The table below lists the density, volume per atom and density of states near the Fermi level of 12 crystals of space group I4/mmm that contain lanthanum, calculated with PBEsol in the unnamed code. Unlike the other columns, the mean atomic mass is not computed but simply read off from the formula.

```
crystal,mean atomic mass (u),density (g/cm³),volume per atom (Å³),DOS within 0.2 eV of the Fermi level (states/eV per atom)
La2BiO2,104,7.535,22.9,0.158
LaScSn,101,5.896,28.4,1.498
LaScSi,71,4.824,24.3,1.239
LaScPb,130,7.414,29.2,1.550
La2PO2,68,5.628,20.1,0.270
LaPd2Ge2,99,8.708,19.0,0.559
LaScSb,102,6.120,27.6,1.468
LaRu2As2,98,8.916,18.3,0.503
LaScGe,85,5.729,24.8,1.272
LaN2,56,6.593,14.0,0.645
LaMg2Zn2,64,4.736,22.3,0.864
La,139,6.824,33.8,1.939
```

Looking at the volume per atom, LaN2 is at the low end of the table with 14.0 Å³ and La at the high end with 33.8 Å³. Crystals with a higher density of states near the Fermi level mostly have a larger volume per atom as well. LaN2 does not fit this tendency. Its density of states near the Fermi level is higher than that of La2BiO2 (0.645 states/eV per atom against 0.158 states/eV per atom), yet its volume per atom is smaller (14.0 Å³ against 22.9 Å³). In the series LaScSi 24.3 Å³, LaScGe 24.8 Å³, LaScSn 28.4 Å³, LaScPb 29.2 Å³, only one element changes, moving down its group, and the volume per atom goes up at every step.